# The volume per atom, bulk modulus and density of crystals of four elements from calculation

The volume per atom, bulk modulus and density reported here for 10 crystals of four elements are calculated values. I obtained them with PBEsol, as implemented in the unnamed plane-wave code, and list them in the table.

```
crystal	structure	volume per atom (Å³)	bulk modulus (GPa)	density (g/cm³)
Mg4TeSe2S	Pm	26.76	46	3.217
AlIn5Sb3As3	P3m1	30.38	49	5.425
Zn2Hg2Te3S	Pmm2	28.59	50	6.874
AlIn2Sb2N	P3m1	25.54	55	5.572
Al4SbAsP2	I-42m	22.99	73	3.310
Ba2AlOsS6	Fm-3m	20.92	84	5.431
Ti4Co4SbAs3	P-43m	14.74	172	7.265
Ba2AlOsO6	Fm-3m	12.17	173	8.024
MnAlFeAu	F-43m	13.45	175	10.330
Ti2SnPbO6	P4/mmm	11.95	191	7.193
```

The calculated volume per atom is smallest for Ti2SnPbO6, with 11.95 Å³, and largest for AlIn5Sb3As3, with 30.38 Å³. Crystals with a higher bulk modulus tend to have a smaller volume per atom, although the trend is not strict. This does not hold for AlIn5Sb3As3 and Mg4TeSe2S. Although AlIn5Sb3As3 has the higher bulk modulus (49 GPa against 46 GPa), its volume per atom (30.38 Å³) is larger than that of Mg4TeSe2S (26.76 Å³). Averaged over the 3 crystals that contain sulfur, the volume per atom is 25.42 Å³. For the other crystals the mean is 18.75 Å³.